# Crystals that contain hydrogen: calculated mean nearest-neighbour distance, band gap and refractive index at 589 nm

Calculations with r2SCAN in VASP 6.6.1 yielded the mean nearest-neighbour distance, band gap and refractive index at 589 nm of 8 crystals that contain hydrogen, which are listed below. The mean atomic mass was obtained from the formula and not from the calculations.

```
crystal	structure	mean atomic mass (u)	mean nearest-neighbour distance (Å)	band gap (eV)	refractive index at 589 nm
Ca4H3F5	P-43m	21.5	2.355	5.35	1.6
CaHF	P4/nmm	20.0	2.355	3.10	1.7
CaHF	half-Heusler	20.0	2.354	5.15	1.7
CaHF	P-43m	20.0	2.353	4.16	1.7
CaHF	P4_222	20.0	2.353	3.80	1.7
CaH2	fluorite	14.0	2.347	0.57	2.0
Ca4H7F	P-43m	15.5	2.347	1.55	1.9
TiSnH6	Fm-3m	21.6	1.842	0.00	1.8
```

Crystals with a larger band gap tend to have a lower refractive index at 589 nm. An exception is CaH2: its band gap (0.57 eV) is larger than that of TiSnH6 (0.00 eV), yet its refractive index at 589 nm (2.0) is higher than that of TiSnH6 (1.8). The refractive index at 589 nm is highest for CaH2 (2.0) and lowest for Ca4H3F5 (1.6).